Defect formation energy, outward shift of the neighbours and gap between filled and empty levels of point defects in crystals that contain antimony

This table gives calculated defect formation energy, outward shift of the neighbours and gap between filled and empty levels of 8 point defects in crystals that contain antimony. The calculations were done with r2SCAN in the unnamed plane-wave code.

| crystal | crystal structure | defect | defect formation energy (eV) | mean outward shift of neighbours (Å) | gap between filled and empty levels (eV) |
|---|---|---|---|---|---|
| GaIn5Sb2P4 | C222 | Sb-on-P antisite, cell of 24 atoms | 0.464 | 0.177 | 0.387 |
| In4SbP3 | P3m1 | Sb-on-In antisite (site 3 of 4), cell of 32 atoms | 2.152 | 0.095 | 0.000 |
| ScSbTe2Se | – | Te-on-Se antisite, sheet, cell of 35 atoms | 0.189 | 0.029 | 1.238 |
| ScNiSb | half-Heusler | Ni-on-Sb antisite, cell of 24 atoms | 3.909 | -0.012 | 0.000 |
| Bi5SbTe9 | – | Te vacancy (site 5 of 9), sheet, cell of 29 atoms | 1.595 | -0.106 | 0.814 |
| Al3SbAs2 | P3m1 | As-on-Sb antisite, cell of 54 atoms | -0.903 | -0.135 | 1.181 |
| In4SbAsP2 | Amm2 | In vacancy (next to 2 As and 2 P), cell of 31 atoms | 4.023 | -0.199 | 0.000 |
| ZnGeSb2 | I-42d | Zn vacancy, cell of 31 atoms | 1.518 | -0.268 | 0.000 |

The mean gap between filled and empty levels is 0.129 eV among the 3 crystals that contain indium and 0.647 eV among the others. For most crystals, the higher the defect formation energy, the smaller the gap between filled and empty levels. The Te-on-Se antisite in ScSbTe2Se and the As-on-Sb antisite in Al3SbAs2 go against this. The Te-on-Se antisite in ScSbTe2Se has the higher defect formation energy (0.189 eV against -0.903 eV), yet its gap between filled and empty levels, 1.238 eV, is larger than that of the As-on-Sb antisite in Al3SbAs2, 1.181 eV. The defects are neutral, and their energies are for atoms exchanged with the pure elements.